Calculated maximum shift of a host atom, outward shift of the neighbours and defect formation energy of point defects in crystals that contain nitrogen

Data: maximum shift of a host atom, outward shift of the neighbours and defect formation energy of 11 point defects in crystals that contain nitrogen, each value calculated in UPET 0.3.1 with PET-OMat-S.

| crystal | crystal structure | defect | max. shift of a host atom (Å) | mean outward shift of neighbours (Å) | defect formation energy (eV) |
|---|---|---|---|---|---|
| Mg2SiSnN4 | I-4 | Sn-on-Si antisite, cell of 32 atoms | 0.27 | 0.269 | 3.70 |
| Hf4CN3 | Pm-3m | N-on-C antisite, cell of 32 atoms | 0.03 | 0.032 | -1.39 |
| YSc3InN5 | Cm | Sc vacancy (site 1 of 3), cell of 29 atoms | 0.25 | 0.187 | 8.79 |
| GaAl3N4 | Pm | Ga-on-Al antisite (site 1 of 3), cell of 32 atoms | 0.06 | 0.054 | 1.94 |
| Ti4Cr2CN | P-3m1 | N vacancy, cell of 31 atoms | 0.07 | 0.069 | 3.73 |
| HfTi4C2N3 | Cm | N vacancy (site 1 of 3), cell of 29 atoms | 0.12 | 0.081 | 2.84 |
| ZrHf5TiN7 | R3m | N vacancy (site 5 of 7), cell of 41 atoms | 0.05 | 0.034 | 3.38 |
| ScAl3Ga2N6 | C2/m | Ga vacancy, cell of 35 atoms | 0.12 | 0.108 | 4.30 |
| InAlN2 | P3m1 | Al vacancy (site 2 of 2), cell of 31 atoms | 0.31 | 0.273 | 8.41 |
| NaFeN | Cmc2_1 | Fe vacancy, −1% biaxial strain in the (10-10) plane, cell of 23 atoms | 0.39 | 0.105 | 1.17 |
| Al4InN5 | R-3m | Al vacancy (site 2 of 2), cell of 39 atoms | 0.09 | 0.089 | 7.29 |

In most cases, a crystal whose outward shift of the neighbours is larger also has a larger maximum shift of a host atom. An exception: the Sn-on-Si antisite in Mg2SiSnN4, with a larger outward shift of the neighbours than the Fe vacancy in NaFeN (0.269 Å against 0.105 Å), has a maximum shift of a host atom of 0.27 Å, which is smaller than the 0.39 Å of the Fe vacancy in NaFeN. The maximum shift of a host atom ranges from 0.03 Å for the N-on-C antisite in Hf4CN3 to 0.39 Å for the Fe vacancy in NaFeN.

Convention: neutral defects, with energies for atoms exchanged with the pure elements.